The minimum direct gap, density and volume per atom given here for 20 crystals that contain mercury were obtained by calculation, with PBE as the method and Quantum ESPRESSO 7.5 as the code. While the other values are calculated, the mean atomic mass is simply obtained from the chemical formula.

| crystal | mean atomic mass (u) | minimum direct gap (eV) | density (g/cm³) | volume per atom (Å³) |
|---|---|---|---|---|
| CsHgF3 (cubic perovskite) | 78 | 2.37 | 6.4 | 20.39 |
| K2Hg3Ge2S8 (C2) | 72 | 2.04 | 4.3 | 27.99 |
| ZrTa2HgO8 (Cm) | 65 | 1.71 | 7.8 | 13.78 |
| Hg4B3SbO10 (Cm) | 62 | 1.54 | 6.7 | 15.45 |
| ZnHgF4 (I4_1/amd) | 57 | 1.52 | 7.3 | 12.93 |
| Sr2HgB2O6 (R-3m) | 45 | 1.18 | 5.5 | 13.55 |
| Zn2Hg2PbO5 (C2/m) | 82 | 1.14 | 9.8 | 13.87 |
| Ca2HgB2O6 (R-3m) | 36 | 1.00 | 4.7 | 12.75 |
| Mg3HgSeS3 (P3m1) | 56 | 0.78 | 3.7 | 24.89 |
| Mg5HgTe4Se2 (P3m1) | 83 | 0.64 | 4.3 | 32.23 |
| Mg3HgTe3S (P3m1) | 86 | 0.56 | 4.5 | 31.99 |
| SrLa4HgSe8 (I-4) | 105 | 0.40 | 6.4 | 27.41 |
| Hg3Cl2O2 (P2_1/c) | 101 | 0.36 | 8.0 | 20.96 |
| Hg4GeS6 (Cc) | 97 | 0.35 | 6.4 | 25.22 |
| ZnHgS2 (P3m1) | 83 | 0.34 | 5.9 | 23.37 |
| Mg2Hg3SeS4 (R3m) | 86 | 0.32 | 5.5 | 26.12 |
| Zn3HgTe4 (P3m1) | 113 | 0.25 | 6.0 | 31.29 |
| Zn2CdHgSe4 (P-42m) | 95 | 0.24 | 5.9 | 26.70 |
| Mg2BeHg2Te5 (R3m) | 110 | 0.23 | 5.5 | 33.13 |
| Zn2Hg3PbS6 (P3m1) | 94 | 0.22 | 6.1 | 25.73 |

Looking at the minimum direct gap column, CsHgF3 stands at the top with 2.37 eV, whereas Zn2Hg3PbS6, at 0.22 eV, has the smallest minimum direct gap of the table. For most pairs of crystals in the table, the one whose mean atomic mass is higher has the smaller minimum direct gap. The tendency does not hold for CsHgF3 and Ca2HgB2O6. Here the crystal with the higher mean atomic mass is CsHgF3 (78 u against 36 u), but the minimum direct gap of CsHgF3 (2.37 eV) is larger than that of Ca2HgB2O6 (1.00 eV).

PBE usually gives volumes slightly larger than measured, and so densities slightly too low.